Young's modulus and basal-plane lattice thermal conductivity at 300 K across crystals of space group P3m1

Calculated values of Young's modulus and basal-plane lattice thermal conductivity at 300 K for 9 crystals of space group P3m1 follow. All runs used PBEsol in VASP.

```
crystal      Young's modulus (GPa)  basal-plane lattice thermal conductivity at 300 K (W/(m K))
ZnCd2Te3                     43.57                                                          4.8
Mg2SeS                       44.31                                                         15.4
Al3Ga2InSb6                  67.74                                                         14.2
Zn3TeS2                      77.39                                                         11.0
Ga3InSb2As2                  77.52                                                         14.9
CuSbS2                       81.57                                                          2.8
AlGa2As2P                   111.25                                                         33.4
AlIn3N4                     161.75                                                         62.5
ScAlInN3                    318.24                                                          9.7
```

No clear trend links basal-plane lattice thermal conductivity at 300 K and Young's modulus across these crystals. The basal-plane lattice thermal conductivity at 300 K ranges from 2.8 W/(m K) for CuSbS2 to 62.5 W/(m K) for AlIn3N4.